# Crystals of space group Pm that contain silicon: volume per atom and density

For 9 crystals of space group Pm that contain silicon, the table gives the volume per atom and density. These are calculated values, obtained with PET-MAD-S 1.6 in UPET 0.3.1. The mean atomic mass is not a result of the calculations. It follows directly from the formula of each crystal.

<table>
<tr><th>crystal</th><th>volume per atom (Å³)</th><th>density (g/cm³)</th><th>mean atomic mass (u)</th></tr>
<tr><td>SiGe5Sb8</td><td>31.6</td><td>5.122</td><td>97.5</td></tr>
<tr><td>Zr2HfTiSi4</td><td>16.8</td><td>6.432</td><td>65.1</td></tr>
<tr><td>ZrPt3Si3Ge</td><td>16.1</td><td>10.732</td><td>104.2</td></tr>
<tr><td>Hf2VPtSi4</td><td>15.7</td><td>9.432</td><td>89.4</td></tr>
<tr><td>TiPt3Si4</td><td>15.2</td><td>10.170</td><td>93.2</td></tr>
<tr><td>ZrNbRu2Si2</td><td>15.2</td><td>8.050</td><td>73.7</td></tr>
<tr><td>Ti3NiSi4</td><td>14.1</td><td>4.643</td><td>39.3</td></tr>
<tr><td>CoPd3Si4</td><td>13.9</td><td>7.330</td><td>61.3</td></tr>
<tr><td>Si5Ge3C4</td><td>13.6</td><td>4.134</td><td>33.9</td></tr>
</table>

There is a tendency for the volume per atom and the mean atomic mass to rise together: crystals with a larger volume per atom usually have a higher mean atomic mass. Zr2HfTiSi4 and TiPt3Si4 go against the tendency. Although the volume per atom of Zr2HfTiSi4 is larger (16.8 Å³ versus 15.2 Å³), its mean atomic mass is lower than that of TiPt3Si4 (65.1 u versus 93.2 u). The volume per atom is largest for SiGe5Sb8, at 31.6 Å³, and smallest for Si5Ge3C4, at 13.6 Å³.

Some of these crystals exist only on paper, and calculations like these do not show which of them can be made.